**A table of density, effective electron mass and minimum direct gap for crystals that contain zinc**

To get a feel for how such data can be read, we start from a table of 7 crystals that contain zinc. Their density, effective electron mass and minimum direct gap were calculated with vdW-DF-C09 in SIESTA 5.4.2. The mean atomic mass is listed only for comparison, since it can be found from the formula without any calculation.

| crystal | structure | density (g/cm³) | mean atomic mass (u) | electron mass (mₑ) | minimum direct gap (eV) |
|---|---|---|---|---|---|
| MgZnCd2S4 | Cm | 3.964 | 55.34 | 0.168 | 1.72 |
| MgZnO2 | Ima2 | 4.201 | 30.42 | 0.247 | 1.83 |
| CdZnS2 | P3m1 | 4.500 | 60.48 | 0.143 | 1.35 |
| Sr2ZnN2 | I4/mmm | 4.853 | 53.73 | 0.328 | 0.69 |
| TiZnO3 | I4/mcm | 5.182 | 32.25 | 0.299 | 1.62 |
| Zn2TeSe | P3m1 | 5.540 | 84.33 | 0.102 | 0.71 |
| ZnHgSeS | P3m1 | 6.463 | 94.25 | 0.056 | 0.51 |

There is a clear inverse trend between the density and the minimum direct gap. On the whole, the crystals with a higher density show a smaller minimum direct gap. An exception can be found in MgZnO2 and MgZnCd2S4. With 4.201 g/cm³, MgZnO2 has a higher density than MgZnCd2S4 with 3.964 g/cm³, yet its minimum direct gap (1.83 eV) is larger than the minimum direct gap of MgZnCd2S4 (1.72 eV). If we sort the table by minimum direct gap, MgZnO2 comes out on top with 1.83 eV, and ZnHgSeS sits at the bottom with 0.51 eV.